We calculated the maximum atomic spin moment and volume per atom of 12 crystals that contain manganese. The method was PBE, and the program was VASP 6.6.1. The results are in the table. We did not calculate the mean atomic mass. We read it off the chemical formula.

| crystal | structure | mean atomic mass (u) | max. spin moment of an atom (μB) | volume per atom (Å³) |
|---|---|---|---|---|
| Ca3Mn3SiGe2 | P6_3/mmc | 51 | 3.72 | 21.61 |
| Li8MnAg4 | Fmm2 | 42 | 3.82 | 16.92 |
| La2Mn9Ru5 | I-42m | 80 | 3.58 | 16.19 |
| MnCu2As | I4_1/amd | 64 | 3.38 | 13.81 |
| Hf6Mn16Si6Ge | R3m | 76 | 2.00 | 13.51 |
| TiMnCuP | I4_1/amd | 49 | 2.59 | 13.14 |
| Mn6W6C | Fd-3m | 111 | 0.00 | 12.74 |
| Mn4Ni4P7 | I4/mmm | 45 | 2.32 | 12.17 |
| Ta7Mn6B2C6 | P6/m | 80 | 0.84 | 11.29 |
| Mn11W6B5 | C2/m | 80 | 2.09 | 11.19 |
| MnN | I-4m2 | 34 | 1.57 | 9.95 |
| MnNi4SiB2 | I4/mcm | 42 | 2.21 | 9.76 |

Of all the crystals, Li8MnAg4 reached the largest maximum atomic spin moment: 3.82 μB. Mn6W6C had the smallest maximum atomic spin moment: 0.00 μB. Maximum atomic spin moment and volume per atom tended to rise together. A larger maximum atomic spin moment usually came with a larger volume per atom. An exception appeared with MnNi4SiB2. Its maximum atomic spin moment of 2.21 μB exceeded the 0.00 μB of Mn6W6C. Its volume per atom of 9.76 Å³ was nonetheless smaller than that of Mn6W6C, which was 12.74 Å³.